## Crystals that contain tungsten: calculated elastic constant C33, longitudinal speed of sound and volume per atom

I ran PET-OMAD-S calculations in UPET 0.3.1 for 8 crystals that contain tungsten and collected their elastic constant C33, longitudinal speed of sound and volume per atom in the table below.

| crystal | C33 (GPa) | longitudinal speed of sound (km/s) | volume per atom (Å³) |
|---|---|---|---|
| AlWAsC (P3m1) | 190 | 4.8 | 16.06 |
| ZrAlWC (P-6m2) | 267 | 5.8 | 14.66 |
| Nb3Al2W3 (R32) | 284 | 5.2 | 16.05 |
| TiAlWC (P-6m2) | 305 | 6.1 | 13.17 |
| Ta3Al2W3 (R32) | 305 | 4.7 | 16.08 |
| WSi2 (P6_222) | 372 | 6.3 | 13.32 |
| TiW4 (I4/m) | 378 | 4.7 | 15.62 |
| TaVWC3 (P3m1) | 452 | 6.5 | 10.01 |

Sorting the table by longitudinal speed of sound puts most crystals in roughly the reverse order by volume per atom, so a higher longitudinal speed of sound usually means a smaller volume per atom. Not every crystal fits. Compared with TiW4, AlWAsC has a higher longitudinal speed of sound (4.8 km/s versus 4.7 km/s) but a larger volume per atom (16.06 Å³ versus 15.62 Å³).